### Minimum direct gap and effective electron mass calculated for crystals of space group P-6m2

Using SIESTA with BLYP, we calculated the minimum direct gap and effective electron mass of 7 crystals of space group P-6m2. The table summarizes the values. The crystal structures had been relaxed with PBEsol before these calculations were run. No calculation was needed for the mean atomic mass, since it follows from the formula.

```
crystal	mean atomic mass (u)	minimum direct gap (eV)	electron mass (mₑ)
Sc2GaInO6	37.0	2.65	0.408
Sc2Cl3F3	31.7	2.10	1.537
GaInBi2O6	69.8	2.01	0.402
Lu2Cl3F3	64.2	4.28	1.010
Al2GaInO6	33.5	2.18	0.285
Y2GaInO6	45.8	2.69	0.392
Y2Cl3F3	42.6	4.18	1.001
```

Knowing the effective electron mass of a crystal in this table says little about its minimum direct gap. Of the crystals in the table, 4 contain indium. Their mean minimum direct gap is 2.38 eV, while the remaining crystals average 3.52 eV. At the upper end of the minimum direct gap values is Lu2Cl3F3, with 4.28 eV. At the lower end is GaInBi2O6, with 2.01 eV.